For 11 point defects in crystals that contain vanadium we calculated maximum atomic spin moment and density of states near the Fermi level with r2SCAN+rVV10, using VASP 6.6.1, and collected the results in the table. The crystal structures had been relaxed with PBE+D3(BJ) before these calculations.

| crystal | crystal structure | defect | max. spin moment of an atom (μB) | DOS within 0.4 eV of the Fermi level (states/eV per atom) |
|---|---|---|---|---|
| VMoSe2S2 | P3m1 | H interstitial, cell of 25 atoms | 0.902 | 0.14 |
| VMoSe4 | P-6m2 | Cr-doped, cell of 24 atoms | 1.085 | 0.17 |
| VW2MoS8 | P3m1 | 3.12% Sb | 0.960 | 0.20 |
| VWS4 | P-6m2 | Bi-doped, cell of 24 atoms | 1.125 | 0.23 |
| VWSe2S2 | P3m1 | S-on-V antisite, cell of 24 atoms | 0.516 | 0.25 |
| VCrS4 | P-6m2 | Cr-on-V antisite, cell of 24 atoms | 1.641 | 0.25 |
| V2SeS3 | P3m1 | Br-doped, cell of 24 atoms | 0.999 | 0.25 |
| NbVW2S8 | Pmm2 | V-on-W antisite (site 2 of 2), cell of 24 atoms | 1.194 | 0.28 |
| VWTe2S2 | P-6m2 | Se-doped, cell of 24 atoms | 0.936 | 0.29 |
| VPBr | P6_3mc | Se-doped, cell of 24 atoms | 0.766 | 0.42 |
| VS2 | CdI2 type | 12.5% Sb | 1.182 | 0.47 |

- The maximum atomic spin moments do not follow the densities of states near the Fermi level in any recognisable pattern.
- The density of states near the Fermi level ranges from 0.14 states/eV per atom for the H interstitial in VMoSe2S2 up to 0.47 states/eV per atom for VS2 with 12.5% Sb.
- Of the crystals in the table, 3 contain molybdenum. Their mean density of states near the Fermi level is 0.17 states/eV per atom, and that of the others is 0.30 states/eV per atom.